### Density, band gap and volume per atom of crystals that contain selenium

For 12 crystals that contain selenium, the density, band gap and volume per atom given below were calculated with r2SCAN+D3(BJ), using the unnamed plane-wave code. The mean atomic mass given in the table derives from the formula alone.

\begin{tabular}{lrrrrr}
\hline
crystal & structure & density (g/cm³) & band gap (eV) & mean atomic mass (u) & volume per atom (Å³) \\
\hline
NaLiSe & half-Heusler & 2.779 & 3.288 & 36 & 21.7 \\
Al2TeSe & R3m & 3.864 & 1.257 & 65 & 28.0 \\
Al3Ga5Se8 & P3m1 & 4.470 & 1.376 & 66 & 24.6 \\
GaSe & P-6m2 & 5.032 & 1.463 & 74 & 24.5 \\
CdPSe3 & R-3 & 5.104 & 1.671 & 76 & 24.7 \\
Ti4Te3Se5 & Pm & 5.487 & 0.000 & 81 & 24.4 \\
GaInSe2 & Cm & 5.564 & 1.233 & 86 & 25.6 \\
AlAgSe2 & P3m1 & 5.790 & 1.528 & 73 & 21.0 \\
Zr2Hf3Se7S3 & P3m1 & 6.186 & 0.555 & 91 & 24.5 \\
PtSnSe4 & P3m1 & 7.232 & 0.281 & 105 & 24.1 \\
Hg6Se5S & R3 & 7.928 & 0.000 & 136 & 28.5 \\
WTeSe & Pnma & 9.259 & 1.066 & 130 & 23.3 \\
\hline
\end{tabular}

The table shows a tendency for the band gap and the mean atomic mass to vary in opposite directions. Contrary to this tendency, the mean atomic mass of CdPSe3 (76 u) is higher than that of Al2TeSe (65 u), even though the band gap of CdPSe3 (1.671 eV) is larger than that of Al2TeSe (1.257 eV). WTeSe and Ti4Te3Se5 also run counter to the tendency. Although WTeSe has the larger band gap, at 1.066 eV compared with 0.000 eV, its mean atomic mass of 130 u is higher than the 81 u of Ti4Te3Se5.